## Table of change in volume per atom and density of states near the Fermi level: point defects in crystals that contain platinum

Listed here are the change in volume per atom and density of states near the Fermi level of 17 point defects in crystals that contain platinum, as obtained from r2SCAN calculations run in the unnamed code.

```
crystal      crystal structure                                             defect  change in volume (%)  DOS within 0.4 eV of the Fermi level (states/eV per atom)
V3Pt                     Pm-3n                         Mo-doped, cell of 32 atoms                   0.6                                                      1.152
Ni3Pt               Cu3Au type                                             25% Ag                   0.4                                                      1.131
CuPt7                    Fm-3m                         Zn-doped, cell of 32 atoms                   0.3                                                      1.059
Pt3Ru2                    R-3m                         Pd-doped, cell of 35 atoms                  −0.1                                                      1.023
AlPt3               Cu3Au type                         Ga-doped, cell of 32 atoms                   0.2                                                      0.583
PaPt3                 P6_3/mmc                         Zr-doped, cell of 24 atoms                  −1.5                                                      0.456
Al3NiCuPt                  R3m                         Ge-doped, cell of 24 atoms                   1.1                                                      0.414
In2Pt             antifluorite                         Ga-doped, cell of 24 atoms                  −1.2                                                      0.401
PtBi2                     Pa-3                                           12.5% Ag                   1.4                                                      0.376
MgPt5P                  P4/mmm                          S-doped, cell of 28 atoms                   0.3                                                      0.354
Pd2Pt2Si3Ge                 Pm  16.7% Bi, −1.6% biaxial strain in the (001) plane                   9.6                                                      0.348
PtSn2                 fluorite                         Au-doped, cell of 24 atoms                   1.4                                                      0.348
Pt2Sn3                P6_3/mmc                                           16.7% Ga                  −3.5                                                      0.287
NbPt2Si3                Pmc2_1                         Ta-doped, cell of 24 atoms                  −0.1                                                      0.285
CoPtO2                    R-3m                         Zr-doped, cell of 28 atoms                   2.3                                                      0.284
PtSi                      Pnma                                             25% Cu                  −2.5                                                      0.270
PtSb2                     Pa-3                         Si-doped, cell of 48 atoms                  −0.9                                                      0.151
```

No crystal in the table exceeds the density of states near the Fermi level of Mo-doped V3Pt, which is 1.152 states/eV per atom, and none falls below that of Si-doped PtSb2, which is 0.151 states/eV per atom. The density of states near the Fermi level does not follow the change in volume per atom in any clear way here.